### Band gaps of crystals that contain oxygen

Below are the band gaps of 18 crystals that contain oxygen. The calculations used LDA (VWN) as implemented in FLEUR. The geometries used here come from earlier relaxations with PBE+D3(BJ). The column for mean atomic mass comes from the formula, not from the calculations.

| crystal | mean atomic mass (u) | band gap (eV) |
|---|---|---|
| HfO2 (CdI2 type) | 70.2 | 4.350 |
| BaO (P4/nmm) | 76.7 | 3.289 |
| BiClO (P4/nmm) | 86.8 | 2.520 |
| ZrTiO4 (P-3m1) | 33.8 | 2.232 |
| MgSnO2 (Imma) | 43.8 | 1.597 |
| MgSnO2 (P4/nmm) | 43.8 | 1.528 |
| SnO (Pmn2_1) | 67.4 | 1.254 |
| Rb2Na2Br2O (I4/mmm) | 56.1 | 0.841 |
| Bi2Se2O (P4/nmm) | 118.4 | 0.718 |
| ZnO (wurtzite) | 40.7 | 0.704 |
| ZnO (zinc blende) | 40.7 | 0.618 |
| Bi2Te2O (P4/nmm) | 137.8 | 0.443 |
| Tl2O (R-3m) | 141.6 | 0.338 |
| ZnCd2SnO4 (Amm2) | 59.1 | 0.180 |
| Cu3AuO8 (Amm2) | 43.0 | 0.000 |
| NbO2 (P6_3/mmc) | 41.6 | 0.000 |
| ZrVO4 (P-3m1) | 34.4 | 0.000 |
| MoSO (P4/nmm) | 48.0 | 0.000 |

With a band gap of 0.718 eV for Bi2Se2O and 0.704 eV for ZnO (wurtzite), the two are close, yet their mean atomic masses differ: 118.4 u against 40.7 u. In this table the band gap and the mean atomic mass show no clear relation.